Values of band gaps for 13 crystals of two elements are given below. They were calculated with Quantum ESPRESSO 7.5 at the rSCAN level. Before these calculations, all structures had been relaxed with r2SCAN+D3(BJ). Mean atomic mass comes from the chemical formula, not from the calculations.

```
crystal	band gap (eV)	mean atomic mass (u)
TiBr4 (C2/c)	1.94	73
CuI (wurtzite)	1.77	95
HfS3 (P2_1/m)	1.26	69
BeBr2 (Ibam)	5.80	56
CuI (rock salt)	0.20	95
BeCl2 (Ibam)	7.06	27
H2S (P4_2nm)	5.01	11
BeCl2 (fluorite)	2.65	27
TiS3 (P2_1/m)	0.51	36
BeCl2 (CdI2 type)	6.64	27
H2O (P4_2nm)	6.25	6
CuI (P-3m1)	2.10	95
CuI (zinc blende)	1.72	95
```

In most cases, the crystal with the higher mean atomic mass has the smaller band gap. Compare CuI (P-3m1) with TiS3. The mean atomic mass is 95 u for CuI (P-3m1) and 36 u for TiS3. The band gap is 2.10 eV for CuI (P-3m1) and 0.51 eV for TiS3, so CuI (P-3m1) has the larger band gap despite its higher mean atomic mass.

The band gap ranges from 0.20 eV for CuI (rock salt) to 7.06 eV for BeCl2 (Ibam). The mean band gap is 5.54 eV for crystals that contain beryllium, of which there are 4. For the rest it is 2.31 eV.